This table collects calculated values for 10 point defects in crystals that contain tin. The properties shown are density of states near the Fermi level and distance to the site's neighbours, and every value comes from PBE calculations in VASP.

```
crystal	crystal structure	defect	DOS within 0.4 eV of the Fermi level (states/eV per atom)	mean distance to neighbours (Å)
YNb6Sn6	P6/mmm	16.7% Al	0.51	2.888
Sn	I4_1/amd	6.25% Al	0.51	2.967
Si3GeSn4	Pm	25% Sb	0.27	2.768
Cu3Sn2Bi	P-3m1	25% As	0.40	2.716
La3Sn	Cu3Au type	Bi-doped, cell of 32 atoms	1.22	3.599
GeSn2C	P-4m2	25% N	0.24	2.333
Si5Ge2SnC4	P3m1	N-doped, cell of 36 atoms	0.19	2.040
PtSn	NiAs type	6.25% Ag	0.41	2.834
CuAg2Sn	Pmm2	25% Au	0.28	2.946
SnAs	rock salt	Si-doped, cell of 32 atoms	0.39	2.844
```

Among these crystals, the distance to the site's neighbours is largest for Bi-doped La3Sn, where it reaches 3.599 Å. It is smallest for N-doped Si5Ge2SnC4, at 2.040 Å. The density of states near the Fermi level and the distance to the site's neighbours tend to go together here. In most cases, a crystal whose density of states near the Fermi level is higher also has a distance to the site's neighbours that is larger, although there can be exceptions. PtSn with 6.25% Ag does not follow this pattern. Its density of states near the Fermi level of 0.41 states/eV per atom is higher than the 0.28 states/eV per atom of CuAg2Sn with 25% Au, yet its distance to the site's neighbours, 2.834 Å, is smaller than that of CuAg2Sn with 25% Au (2.946 Å).